We run UPET 0.3.1 with PET-OMat-S on 13 point defects in crystals that contain cadmium and report their calculated change in volume per atom, substitution energy and distance to the site's neighbours in the table.

| crystal | crystal structure | defect | change in volume (%) | substitution energy (eV) | mean distance to neighbours (Å) |
|---|---|---|---|---|---|
| MgZnCdO3 | P3m1 | Bi-doped, −1% biaxial strain in the (0001) plane, cell of 24 atoms | 4.677 | 5.953 | 2.2984 |
| CdSi2SnO7 | C2 | In-doped, cell of 33 atoms | 4.228 | 6.365 | 2.0476 |
| CdCu2GeS4 | Pmn2_1 | Te-doped, cell of 32 atoms | 2.430 | 0.849 | 2.6180 |
| CdHgTeS | P-4m2 | Cl-doped, cell of 32 atoms | 1.955 | −0.833 | 3.0257 |
| ZnCdSe2 | P3m1 | Ga-doped, cell of 32 atoms | 0.993 | 0.744 | 2.5688 |
| MgCd3Te4 | R3m | In-doped, cell of 32 atoms | 0.666 | 0.501 | 2.8887 |
| CdGeAsP | R3m | Se-doped, cell of 28 atoms | 0.470 | −1.027 | 2.6203 |
| CdHg2Te3 | P3m1 | Sb-doped, cell of 24 atoms | −0.268 | 0.907 | 2.7700 |
| Zn2CdS3 | P3m1 | Cu-doped, cell of 36 atoms | −0.451 | 1.572 | 2.3508 |
| Cd2SeS | P-4m2 | P-doped, cell of 32 atoms | −0.464 | 1.755 | 2.4978 |
| CdZnS2 | R3m | Cu-doped, cell of 28 atoms | −0.687 | 1.525 | 2.3626 |
| Cd5Te4Se | R3m | As-doped, cell of 40 atoms | −0.855 | 1.112 | 2.6072 |
| CsCdF3 | R-3m | Sr-doped, +3% biaxial strain in the (111) plane, cell of 40 atoms | −1.287 | −1.787 | 3.0065 |

The substitution energy ranges from −1.787 eV for Sr-doped CsCdF3 to 6.365 eV for In-doped CdSi2SnO7. Crystals with a higher substitution energy mostly have a smaller distance to the site's neighbours. One exception involves In-doped MgCd3Te4 and Se-doped CdGeAsP. The substitution energy of In-doped MgCd3Te4 is higher (0.501 eV against −1.027 eV), but its distance to the site's neighbours is larger (2.8887 Å against 2.6203 Å). The defects are neutral, and their energies refer to atoms exchanged with the pure elements.